Crystals of three elements and their band gaps

For 8 crystals of three elements we calculated the band gaps with WC in GPAW, and the table collects those values. Just so it's clear, the relaxation of the structures was done earlier, with r2SCAN. The mean atomic mass isn't something we calculated. It follows directly from the formula.

| crystal | structure | mean atomic mass (u) | band gap (eV) |
|---|---|---|---|
| ZrTiC | R3m | 50 | 0.00 |
| TiNbN2 | Pmm2 | 42 | 0.00 |
| Zr2AlC | P6_3/mmc | 55 | 0.00 |
| Ga2PN | P-3m1 | 46 | 0.00 |
| AlIn3N4 | C2/m | 53 | 0.66 |
| MgPbSe2 | R-3m | 97 | 0.70 |
| BiSbO4 | Cmmm | 66 | 0.90 |
| ZrHfO4 | I4_1/a | 56 | 4.09 |

For Zr2AlC and ZrHfO4 the mean atomic mass hardly differs (55 u and 56 u), while the band gap clearly does (0.00 eV and 4.09 eV). Now compare mean atomic mass with band gap: crystals with a higher mean atomic mass mostly have a larger band gap too. Against the trend, MgPbSe2 has a higher mean atomic mass than ZrHfO4, 97 u against 56 u, and a band gap that is smaller, 0.70 eV against 4.09 eV.